## Films with (010) faces: calculated minimum direct gap, mean nearest-neighbour distance, surface energy and electron affinity

For 16 films with (010) faces, we calculated the minimum direct gap, mean nearest-neighbour distance, surface energy and electron affinity with PBEsol, using GPAW, and the results are collected in the table below.

```
crystal,crystal structure,film,minimum direct gap (eV),mean nearest-neighbour distance (Å),surface energy (J/m²),electron affinity (eV)
CaCl2(010),Pnnm,16.0 Å,5.280,2.69,0.279,2.603
RbK2Cl3(010),Immm,6.4 Å,4.925,3.11,0.118,1.225
Ca2SnO4(010),Pbam,14.5 Å,2.778,2.13,1.320,2.391
LiC(010),Immm,12.1 Å,2.718,1.72,0.935,3.596
Ag2S(010),Cmcm,3.5 Å,2.186,2.37,0.185,3.685
ZnBeTeS(010),Cm,5.8 Å,1.733,2.22,0.404,4.167
Al3As2P(010),Cc,17.9 Å,1.317,2.39,0.905,4.562
GaCuSeS(010),Cc,7.7 Å,1.236,2.28,0.469,4.051
InTe(010),C2/m,4.5 Å,0.954,2.83,0.149,4.378
ZnInAgTe3(010),Cm,6.7 Å,0.932,2.64,0.315,4.239
AlGa2Sb3(010),Imm2,19.5 Å,0.870,2.64,0.548,4.144
PdSeS(010),P2_12_12_1,5.8 Å,0.852,2.27,0.417,4.652
AlGa2Sb2As(010),Imm2,8.5 Å,0.797,2.55,0.599,4.083
Si3Ge4C(010),Cm,3.8 Å,0.612,2.10,0.742,4.472
Sn3Te2Se(010),C2/m,13.1 Å,0.369,2.89,0.328,4.086
In6SbAs5(010),Cm,19.6 Å,0.272,2.64,0.565,4.441
```

Of all the entries, PdSeS(010) reaches the largest electron affinity, 4.652 eV, whereas RbK2Cl3(010) shows the smallest, 1.225 eV. As a rule, though not without exceptions, a larger minimum direct gap goes along with a smaller electron affinity in this set. The trend does not hold for Al3As2P(010) and Sn3Te2Se(010). Although the minimum direct gap of Al3As2P(010), 1.317 eV, is larger than that of Sn3Te2Se(010), 0.369 eV, its electron affinity is larger, at 4.562 eV against 4.086 eV. The comparison of InTe(010) with AlGa2Sb2As(010) departs from the tendency as well, since InTe(010) has the larger minimum direct gap, 0.954 eV compared with 0.797 eV, while its electron affinity is larger, at 4.378 eV against 4.083 eV.